## Crystals that contain tin and their calculated density and mean nearest-neighbour distance

The table below lists the density and mean nearest-neighbour distance of 13 crystals that contain tin, calculated with SevenNet-0 in SevenNet 0.13.0. Unlike the other columns, the mean atomic mass is taken from the formula rather than from any calculation.

| crystal | density (g/cm³) | mean atomic mass (u) | mean nearest-neighbour distance (Å) |
|---|---|---|---|
| TiGeSn2O8 (Cmm2) | 5.90 | 40 | 1.966 |
| Hf6SiSnO16 (C2/m) | 8.42 | 61 | 2.012 |
| ZrGe3Sn2O9 (P-3m1) | 5.29 | 46 | 2.086 |
| ZrSn3C4 (P-43m) | 6.24 | 62 | 2.203 |
| Hf2SnO6 (I4/mmm) | 9.46 | 64 | 2.209 |
| RbLaSn2O6 (P4/mmm) | 6.60 | 56 | 2.218 |
| Sn2PbC3 (P3m1) | 7.79 | 80 | 2.219 |
| Sr2SnPbO6 (Fm-3m) | 6.67 | 60 | 2.249 |
| GeSn4C3 (P-43m) | 6.45 | 73 | 2.271 |
| Cu3Ag6Pd3Sn4 (Cm) | 9.78 | 102 | 2.810 |
| SnPb4S5 (I4/mmm) | 6.89 | 111 | 2.943 |
| SnPb6S7 (R-3) | 7.01 | 113 | 2.974 |
| CaZrIn3Sn3 (P4mm) | 6.81 | 104 | 3.154 |

TiGeSn2O8 shows the smallest mean nearest-neighbour distance (1.966 Å), and CaZrIn3Sn3 the largest (3.154 Å). On the whole, the mean atomic mass follows the mean nearest-neighbour distance: where the mean nearest-neighbour distance is larger, the mean atomic mass is usually higher too. Compare Sr2SnPbO6 with Hf2SnO6. The mean nearest-neighbour distance is 2.249 Å for Sr2SnPbO6 and 2.209 Å for Hf2SnO6, so it is larger for Sr2SnPbO6, yet the mean atomic mass of Sr2SnPbO6, 60 u, is lower than the 64 u of Hf2SnO6.